Below are 12 point defects in crystals that contain titanium with their maximum shift of a host atom and defect formation energy. Every value comes from a PBE calculation in GPAW.

| crystal | crystal structure | defect | max. shift of a host atom (Å) | defect formation energy (eV) |
|---|---|---|---|---|
| HfTiC2 | R-3m | H interstitial, cell of 29 atoms | 0.1 | 0.640 |
| TiSiC2 | P3m1 | Ti-on-Si antisite (site 1 of 2), cell of 32 atoms | 0.1 | 0.375 |
| TiZnGa2 | P4/mmm | Zn-on-Ti antisite, cell of 32 atoms | 0.1 | 2.579 |
| TiNb3Al2C2 | P3m1 | Nb interstitial, cell of 33 atoms | 1.7 | 3.514 |
| Hf2Ti2P3 | R3 | P interstitial, cell of 29 atoms | 0.9 | 2.899 |
| TiTa3C4 | Pmmm | Ti-on-Ta antisite (site 1 of 2), cell of 32 atoms | 0.0 | -0.738 |
| ZrHfTi2O8 | Pm | Ti interstitial, cell of 25 atoms | 0.5 | 1.504 |
| TiBe12 | I4/mmm | Be vacancy (10-fold site), cell of 25 atoms | 0.1 | 1.696 |
| Ti3MnO8 | P6_3mc | O vacancy (site 2 of 4), cell of 23 atoms | 0.3 | 3.147 |
| TiAl | P4/mmm | Ti-on-Al antisite, cell of 32 atoms | 0.0 | 0.166 |
| TiPtSi | half-Heusler | Pt vacancy, cell of 23 atoms | 0.3 | 3.320 |
| HfTiS4 | Pc | Hf-on-Ti antisite, cell of 24 atoms | 0.1 | -0.938 |

- Of all entries, the Nb interstitial in TiNb3Al2C2 shows the highest defect formation energy and the Hf-on-Ti antisite in HfTiS4 the lowest defect formation energy.
- Crystals with a larger maximum shift of a host atom mostly have a higher defect formation energy as well.
- The P interstitial in Hf2Ti2P3 and the Pt vacancy in TiPtSi go against the tendency. With 0.9 Å against 0.3 Å, the maximum shift of a host atom of the P interstitial in Hf2Ti2P3 is larger, while its defect formation energy, 2.899 eV, is lower than that of the Pt vacancy in TiPtSi, 3.320 eV.

Each defect is neutral. Atoms removed or added are exchanged with the pure elements, and the energies refer to this exchange.